The following table contains the surface energy, mean nearest-neighbour distance, band gap and ionisation energy of 9 films that contain oxygen. These values were obtained by calculation with PBEsol, run in the unnamed code.

| crystal | crystal structure | film | surface energy (J/m²) | mean nearest-neighbour distance (Å) | band gap (eV) | ionisation energy (eV) |
|---|---|---|---|---|---|---|
| MgO(110) | rock salt | 4.5 Å | 2.5 | 2.06 | 1.32 | 4.47 |
| In2O3(010) | Pbcn | 5.5 Å | 1.4 | 2.08 | 0.71 | 6.34 |
| Sr2GaSbO6(100) | I4/m | 11.0 Å | 1.2 | 2.03 | 1.08 | 6.06 |
| TiO2(001) | I4_1/amd | 16.7 Å | 1.2 | 1.93 | 1.40 | 6.23 |
| LaSbO4(001) | Pbcn | 7.7 Å | 1.2 | 2.01 | 2.23 | 6.33 |
| TiZnO3(10-11) | R-3 | 12.5 Å | 1.1 | 1.87 | 2.85 | 6.74 |
| ZnCdO2(11-20) | P3m1 | 10.1 Å | 0.7 | 1.98 | 0.66 | 5.77 |
| ZnMoO4(110) | P2/c | 7.2 Å | 0.6 | 1.81 | 2.43 | 7.96 |
| LaTaO4(010) | P2/c | 5.7 Å | 0.6 | 1.96 | 4.29 | 6.85 |

The band gap and the ionisation energy generally rose together: a larger band gap mostly went with a higher ionisation energy. This tendency did not hold for MgO(110) and In2O3(010). Although MgO(110) had the larger band gap (1.32 eV against 0.71 eV), its ionisation energy of 4.47 eV was lower than the 6.34 eV of In2O3(010). Of the crystals in the table, LaTaO4(010) had the largest band gap, at 4.29 eV, and ZnCdO2(11-20) the smallest, at 0.66 eV.